We calculated the distance to the site's neighbours and change in volume per atom of 11 point defects in crystals that contain zinc with MACE-MPA-0 in MACE. The table collects the results.

| crystal | crystal structure | defect | mean distance to neighbours (Å) | change in volume (%) |
|---|---|---|---|---|
| ZnSiN2 | Pna2_1 | In-doped, cell of 32 atoms | 2.0999 | 3.59 |
| ZnSnO3 | R3c | Cd-doped, cell of 40 atoms | 2.1844 | 1.41 |
| VZn3 | Cu3Au type | Ti-doped, cell of 32 atoms | 2.7355 | 1.11 |
| Mg3Zn2O5 | R-3m | Ga-doped, cell of 40 atoms | 2.0751 | 0.70 |
| MgZn4O5 | Imm2 | 12.5% Fe | 2.0329 | 0.67 |
| Mg2ZnCdSe4 | I-42m | As-doped, cell of 32 atoms | 2.5307 | 0.57 |
| Zn3Se2S | P3m1 | Br-doped, cell of 24 atoms | 2.6816 | 0.41 |
| LiZnP | half-Heusler | 12.5% Ga | 2.4874 | 0.26 |
| ZnCd4Se2S3 | R3m | P-doped, cell of 30 atoms | 2.5037 | 0.14 |
| Zn3Cd5Se4S4 | Cm | 20% Ga | 2.4607 | -1.75 |
| V2Zn3O8 | Cmce | Al-doped, cell of 26 atoms | 1.9600 | -1.99 |

Ti-doped VZn3 has the largest distance to the site's neighbours in the table (2.7355 Å), and Al-doped V2Zn3O8 has the smallest distance to the site's neighbours (1.9600 Å). For these crystals, distance to the site's neighbours and change in volume per atom are not clearly related. With almost equal distance to the site's neighbours (2.0999 Å vs. 2.0751 Å), In-doped ZnSiN2 and Ga-doped Mg3Zn2O5 still differ clearly in change in volume per atom (3.59 % vs. 0.70 %). The 4 crystals that contain oxygen have a mean distance to the site's neighbours of 2.0631 Å, the others one of 2.4999 Å.